For 10 crystals that contain selenium I computed minimum direct gaps at the revPBE level in GPAW 26.7.0. The table gives the values. For the structures, I used those obtained earlier by relaxation with PBEsol. The mean atomic mass is not a result of the calculations. It follows directly from the formula. Whether every crystal listed here can actually be made is not settled by calculations of this kind. Some are known only on paper.

```
crystal      structure  minimum direct gap (eV)  mean atomic mass (u)
Cd2TeSe           P3m1                     0.38                107.85
ZnTl2GeSe4       I-42m                     0.33                107.83
Bi2SeO2         I4/mmm                     1.55                105.79
Mg3SeS2         I4/mmm                     2.94                 36.00
Cd2SeSO6            Pm                     3.39                 43.18
ZnHgSeS            R3m                     0.45                 94.25
HfTlCu3Se4       P-43m                     1.96                 98.82
Mg2Cd4Te5Se       Pmm2                     1.25                101.27
Mg2HgTe2Se        P3m1                     0.51                 97.23
Pb3SeS2         I4/mmm                     0.35                127.45
```

I find the largest minimum direct gap for Cd2SeSO6 (3.39 eV) and the smallest for ZnTl2GeSe4 (0.33 eV). On the whole, a higher mean atomic mass goes with a smaller minimum direct gap in this table. Bi2SeO2 and ZnHgSeS are an exception. Bi2SeO2 has the higher mean atomic mass (105.79 u against 94.25 u). Yet its minimum direct gap is larger, at 1.55 eV against 0.45 eV. With mean atomic masses of 98.82 u and 97.23 u, HfTlCu3Se4 and Mg2HgTe2Se are nearly alike in this respect, but not in minimum direct gap, which is 1.96 eV and 0.51 eV.